Computed ionisation energy, electron affinity and band gap for a set of films with (11-20) faces

This table contains 12 films with (11-20) faces. Their ionisation energy, electron affinity and band gap were not taken from experiment but calculated with LDA in SIESTA. The crystal structures used here had been relaxed beforehand with PBEsol.

```
crystal           crystal structure             film  ionisation energy (eV)  electron affinity (eV)  band gap (eV)
Y2ScInN4(11-20)                 R3m            5.0 Å                   3.518                   2.912           0.61
Si2Ge3Sn(11-20)                P3m1  6.1 Å, H-capped                   4.780                   3.365           1.41
CaAl2Si2(11-20)               P-3m1            4.1 Å                   4.281                   3.603           0.68
AlGaInAs3(11-20)               P3m1            4.1 Å                   5.439                   3.732           1.71
ZnCdSeS(11-20)                 P3m1            6.0 Å                   6.042                   3.813           2.23
MgCdSe2(11-20)                 P3m1            6.4 Å                   6.180                   3.932           2.25
GaIn2AsP2(11-20)               P3m1            8.2 Å                   5.258                   4.087           1.17
AlInTeC(11-20)                  R3m            5.8 Å                   4.714                   4.412           0.30
ZnGeAsP(11-20)                  R3m            3.9 Å                   5.558                   4.420           1.14
AlGaPN(11-20)                   R3m            8.6 Å                   4.755                   4.493           0.26
ZnSiN2(11-20)                   R3m            4.6 Å                   5.723                   4.651           1.07
AlGaHgO4(11-20)                 R3m            4.7 Å                   6.908                   5.152           1.76
```

The band gap ranges from 0.26 eV for AlGaPN(11-20) to 2.25 eV for MgCdSe2(11-20). A tendency is seen for the band gap to be larger where the ionisation energy is higher.

One deviation is found for ZnSiN2(11-20) and Si2Ge3Sn(11-20). The ionisation energy is 5.723 eV for ZnSiN2(11-20) and 4.780 eV for Si2Ge3Sn(11-20), while the band gap is 1.07 eV and 1.41 eV, so the band gap of ZnSiN2(11-20) is smaller despite its higher ionisation energy. A similar ionisation energy does not imply a similar band gap, as seen for Si2Ge3Sn(11-20) (4.780 eV, 1.41 eV) and AlGaPN(11-20) (4.755 eV, 0.26 eV). The 3 crystals that contain nitrogen have a mean band gap of 0.65 eV, the remaining ones a mean of 1.41 eV.